### Results for crystals of space group P-3m1: volume per atom and density

The table lists the volume per atom and density of 10 crystals of space group P-3m1, calculated with PBEsol in VASP. The mean atomic mass needed no calculation beyond the formula.

```
crystal    mean atomic mass (u)  volume per atom (Å³)  density (g/cm³)
Na                        22.99                 37.81                1
Mg2BeS3                   25.63                 15.55                3
Al                        26.98                 16.29                3
Be2Sb3P                   69.05                 19.20                6
In2Se3                    93.31                 25.83                6
Ge2Sb2Te5                114.09                 28.96                7
GeSb4Te4                 118.90                 29.79                7
Zr2AgAs3                  85.85                 20.29                7
Sb                       121.76                 26.20                8
Ru                       101.07                 13.35               13
```

The smallest volume per atom in the table belonged to Ru (13.35 Å³), the largest to Na (37.81 Å³). The volume per atom and the mean atomic mass did not appear to be related in any clear way here.